### Computed density, formation energy and mean nearest-neighbour distance of crystals of space group Amm2

Below are the density, formation energy and mean nearest-neighbour distance of 15 crystals of space group Amm2. These were computed, not measured. We used PBE+D3(BJ) as run in the unnamed plane-wave code. No calculation was needed for the mean atomic mass. The formula fixed it.

```
crystal	mean atomic mass (u)	density (g/cm³)	formation energy (eV/atom)	mean nearest-neighbour distance (Å)
LaNdTe6	131.09	7.1	-1.0729	3.15
BaZrTe6	124.27	6.8	-0.7130	3.08
CaHgH3F	43.78	5.0	-0.6858	2.02
MgHgH3F	41.15	5.7	-0.5288	1.89
NaAlTe2	76.29	4.6	-0.4395	2.76
Au2ICl	139.07	8.6	-0.1399	2.56
AlAgTe2	97.51	6.2	-0.0946	2.77
AlB5P3N3	18.00	2.4	-0.0874	1.61
AlCuTe2	86.43	6.0	-0.0575	2.68
GaB5P3N3	21.56	2.8	-0.0411	1.62
InB5P3N3	25.32	3.2	0.1613	1.64
ScB5P6	23.74	2.5	0.1849	1.90
AlBP2	24.93	2.2	0.2163	1.99
InB5P6	29.56	2.9	0.2900	1.90
AlB5Sb6	67.63	4.9	0.8998	2.18
```

AlB5Sb6 had the highest formation energy in the table, 0.8998 eV/atom. LaNdTe6 had the lowest, -1.0729 eV/atom. A higher density generally went with a lower formation energy. This was a tendency, not a strict rule. AlB5Sb6 went against this. Its density was higher than that of AlB5P3N3 (4.9 g/cm³ against 2.4 g/cm³). Yet its formation energy was higher: 0.8998 eV/atom against -0.0874 eV/atom.

The results did not tell us which crystals can be made. Some of them exist only on paper.